# Computed density and mean nearest-neighbour distance for crystals that contain sulfur

The table lists the calculated density and mean nearest-neighbour distance of 16 crystals that contain sulfur, obtained with LDA in VASP.

```
crystal	structure	density (g/cm³)	mean nearest-neighbour distance (Å)
NaAg2PS4	I-4	3.907	2.235
Cs2Cd3SN2	P6/mmm	4.173	2.541
Zn6SeS5	P3m1	4.563	2.305
MgZn3S4	Pm-3m	4.587	2.508
ZrMoS4	P-6m2	4.626	2.465
Cu2GeS3	Cc	4.684	2.223
Zn3Cd2SeS4	I-4m2	4.910	2.377
MnS2	Pa-3	5.021	2.246
ZnCd3Se2S2	Cmm2	5.370	2.419
ZnCu2PbS4	I-42m	5.587	2.297
Sn5SeS4	I4/mmm	5.620	2.839
Zn2SO	P4/mmm	5.923	2.274
SnPbTeS	Pmm2	6.916	2.886
Tl2Cu2Se3S	C2	7.098	2.368
Pt3PbS4	Pmmm	9.360	2.354
AgW3S3	P6_3/m	10.676	2.512
```

No clear relation between density and mean nearest-neighbour distance appears in these data. For ZnCu2PbS4 and Sn5SeS4, the density is almost the same (5.587 g/cm³, 5.620 g/cm³), while the mean nearest-neighbour distance differs clearly (2.297 Å, 2.839 Å).